The following table contains calculated values of band gaps for 6 crystals of space group Cc. The calculations were carried out in the unnamed code with PBEsol. Unlike the other values, the mean atomic mass is not a calculated result. It is taken from the formula.

| crystal | band gap (eV) | mean atomic mass (u) |
|---|---|---|
| PbSnS2 | 0.8 | 98 |
| Ga2S3 | 1.8 | 47 |
| MgS | 3.1 | 28 |
| Ga2O3 | 2.4 | 37 |
| Ga2Se3 | 1.1 | 75 |
| H7C2SN | 3.6 | 7 |

When the table is sorted by band gap, the crystals stand in exactly the opposite order to the one found when it is sorted by mean atomic mass. The series Ga2O3 2.4 eV, Ga2S3 1.8 eV, Ga2Se3 1.1 eV shows what happens when one element is moved down its group of the periodic table: the band gap decreases at every step. The smallest band gap in this set, 0.8 eV, belongs to PbSnS2, and the largest band gap, 3.6 eV, belongs to H7C2SN.